This table gives calculated effective electron masses of 8 crystals that contain silicon. The calculations were done with mBJ in VASP. The calculations start from structures that had already been relaxed with r2SCAN. Unlike the other values, the mean atomic mass comes directly from the formula.

\begin{tabular}{lrr}
\hline
crystal & mean atomic mass (u) & electron mass (mₑ) \\
\hline
LuScSi2O7 (C2/m) & 35.3 & 4.2 \\
Si2SnO6 (C2) & 30.1 & 0.8 \\
Si3CO8 (P1) & 18.7 & 0.7 \\
SnSiO4 (P2) & 35.1 & 0.7 \\
NaAlSiO4 (P6\_3) & 20.3 & 0.6 \\
CsAlSiO4 (P6\_3) & 36.0 & 0.5 \\
SnSiO4 (I4\_1md) & 35.1 & 0.4 \\
Si5PbN8 (R-3m) & 32.8 & 0.3 \\
\hline
\end{tabular}

- LuScSi2O7 and Si5PbN8 mark the two ends of the range in effective electron mass, with 4.2 mₑ and 0.3 mₑ.
- No consistent trend connects the effective electron masses to the mean atomic masses in this set.
- With mean atomic masses of 35.3 u and 35.1 u, LuScSi2O7 and SnSiO4 (I4_1md) are close in mean atomic mass. Their effective electron masses, 4.2 mₑ and 0.4 mₑ, differ clearly.

Calculations of this kind do not show whether all of these crystals can be made. Some exist only on paper.